We calculate the mean nearest-neighbour distance, formation energy and density of 14 crystals that contain oxygen with SevenNet-l3i5+D3(BJ) in SevenNet 0.13.0 and collect the values in the table below. We obtain the mean atomic mass from the formula, not from the calculations.

```
crystal	structure	mean nearest-neighbour distance (Å)	mean atomic mass (u)	formation energy (eV/atom)	density (g/cm³)
H2O	I4_1/amd	0.992	6	-1.0348	1.6
Si3CO8	P3m1	1.502	19	-2.1858	2.0
Si2N2O	Cmc2_1	1.672	20	-1.7350	2.8
RbNaO	P4/nmm	2.351	41	-0.9193	3.0
SnSiO4	F222	1.731	35	-2.0276	3.4
YH3O3	P6_3/m	1.179	20	-1.9953	3.8
CaSnO2	P4mm	2.214	48	-2.0221	4.5
BaCaTi2O6	Amm2	2.036	37	-3.1787	5.0
Si2GeSnO8	Imm2	1.808	31	-2.1295	5.6
Sc2ZrPbO6	R32	2.068	48	-2.8766	6.3
LaBiSe2O	P4/nmm	2.602	104	-1.7843	7.1
ScBiO3	P3m1	2.223	60	-2.2976	7.5
ZrTiPb2O6	P4/mmm	2.156	65	-2.3760	8.0
ZrHfO4	P-4m2	2.078	56	-3.4754	8.2
```

RbNaO has the highest formation energy in the table, −0.9193 eV/atom, and ZrHfO4 the lowest, −3.4754 eV/atom. The density and the formation energy largely move in opposite directions. LaBiSe2O and Si3CO8 go against this tendency: LaBiSe2O has the higher density (7.1 g/cm³ against 2.0 g/cm³), yet its formation energy is higher (−1.7843 eV/atom against −2.1858 eV/atom). The 3 crystals that contain zirconium have a mean formation energy of −2.9093 eV/atom, the others one of −1.9373 eV/atom.